This table gives calculated values of formation energies for 8 crystals of space group Pm-3m. The calculations were done with SCAN in VASP 6.6.1. Bear in mind that the mean atomic mass needs no calculation of this kind, since it comes straight from the formula.

<table>
<tr><th>crystal</th><th>formation energy (eV/atom)</th><th>mean atomic mass (u)</th></tr>
<tr><td>Mg3ZnN</td><td>-0.4407</td><td>30</td></tr>
<tr><td>Sr3ZnO</td><td>-1.2240</td><td>69</td></tr>
<tr><td>Ba3ZnO</td><td>-1.1657</td><td>99</td></tr>
<tr><td>MgPb3Se4</td><td>-0.7201</td><td>120</td></tr>
<tr><td>Sr3SiO</td><td>-1.4874</td><td>61</td></tr>
<tr><td>Ca3SiO</td><td>-1.6482</td><td>33</td></tr>
<tr><td>Ca4TeS3</td><td>-2.2063</td><td>48</td></tr>
<tr><td>Ca3ZnO</td><td>-1.3626</td><td>40</td></tr>
</table>

Sorting the table by mean atomic mass does not put the formation energy into any recognisable order. Only one element differs along the series Ca3ZnO -1.3626 eV/atom, Sr3ZnO -1.2240 eV/atom, Ba3ZnO -1.1657 eV/atom, each time taking the next element down the same group, and each step brings a rise in the formation energy. If we pick out the 3 crystals that contain calcium, their average formation energy is -1.7390 eV/atom. For the others, it is -1.0076 eV/atom.